# Values of mean nearest-neighbour distance and surface energy in films that contain nickel

For 11 films that contain nickel, the mean nearest-neighbour distance and surface energy given below were calculated with SevenNet-l3i5 using SevenNet 0.13.0.

```
crystal         crystal structure   film  mean nearest-neighbour distance (Å)  surface energy (J/m²)
CoNiSi4(100)                 Pmmn  5.6 Å                                 2.31                   1.45
Al3NiCuPt(110)               P4mm  8.4 Å                                 2.49                   1.02
NiRu2Si6(100)                Immm  5.8 Å                                 2.35                   1.46
LuNi2B2C(100)              I4/mmm  5.2 Å                                 1.82                   1.93
NiRhAs(100)                P4/nmm  5.3 Å                                 2.38                   1.19
Co2NiSi6(110)                Immm  9.2 Å                                 2.29                   1.27
SrNi2As2(100)              I4/mmm  4.2 Å                                 2.38                   0.79
SrCoNiAs2(100)              I-4m2  6.0 Å                                 2.46                   0.69
FeNiPt(11-20)                P3m1  4.0 Å                                 2.26                   1.42
Al3NiCu(11-20)              P-3m1  4.1 Å                                 2.44                   1.34
NiPdSi2(010)               Pmc2_1  5.8 Å                                 2.31                   1.80
```

Al3NiCuPt(110) shows the largest mean nearest-neighbour distance in the table (2.49 Å), while LuNi2B2C(100) shows the smallest mean nearest-neighbour distance (1.82 Å). In most pairs of crystals, the one whose mean nearest-neighbour distance is larger has the lower surface energy. One departure from the trend concerns NiRu2Si6(100) and Co2NiSi6(110). The mean nearest-neighbour distance is 2.35 Å for NiRu2Si6(100) and 2.29 Å for Co2NiSi6(110), while the surface energy is 1.46 J/m² and 1.27 J/m² respectively, so the surface energy of NiRu2Si6(100) is higher. Although their mean nearest-neighbour distance is almost equal (2.46 Å for SrCoNiAs2(100), 2.44 Å for Al3NiCu(11-20)), the two crystals differ markedly in surface energy, with 0.69 J/m² and 1.34 J/m².